# Values of volume per atom, minimum direct gap and formation energy for crystals that contain cadmium

We calculated volume per atom, minimum direct gap and formation energy for 12 crystals that contain cadmium. The method was PBEsol and the program was VASP 6.6.1. The results are collected in the table below. The mean atomic mass follows from the formula alone. No calculation of the crystal is needed for it.

```
crystal     structure  volume per atom (Å³)  minimum direct gap (eV)  formation energy (eV/atom)  mean atomic mass (u)
Cd7HgTe8           Cm                 34.28                     0.46                       −0.34                   126
CdHgSn2Te4         Cm                 31.06                     0.64                       −0.20                   133
CdSeO4         Pmn2_1                 13.61                     2.20                       −0.90                    43
CdGePbS4          I-4                 27.18                     2.29                       −0.42                    74
Zn3CdSeS3         R3m                 21.31                     1.43                       −0.71                    60
BeCd2HgS4        Pmm2                 21.77                     0.89                       −0.58                    70
CdS              P3m1                 24.81                     1.02                       −0.62                    72
MgCdO2           R-3m                 11.19                     1.81                       −1.90                    42
Al3GaCd2S8         C2                 22.09                     2.59                       −0.90                    45
AlCd2AgSe4      I-42m                 26.13                     0.71                       −0.57                    84
CdTe2            Pa-3                 30.09                     0.47                       −0.18                   123
CdS               R3m                 24.81                     1.04                       −0.62                    72
```

- Sorting the rows by volume per atom reveals a pattern. Crystals whose volume per atom is larger tend to have a mean atomic mass that is higher, though not in every case.
- The tendency does not hold everywhere. Take Cd7HgTe8 and CdHgSn2Te4. The volume per atom of Cd7HgTe8 is 34.28 Å³ and that of CdHgSn2Te4 is 31.06 Å³, so Cd7HgTe8 has the larger volume per atom. Even so, the mean atomic mass of Cd7HgTe8 is lower than that of CdHgSn2Te4, 126 u compared with 133 u.
- The volume per atom is largest for Cd7HgTe8 (34.28 Å³) and smallest for MgCdO2 (11.19 Å³).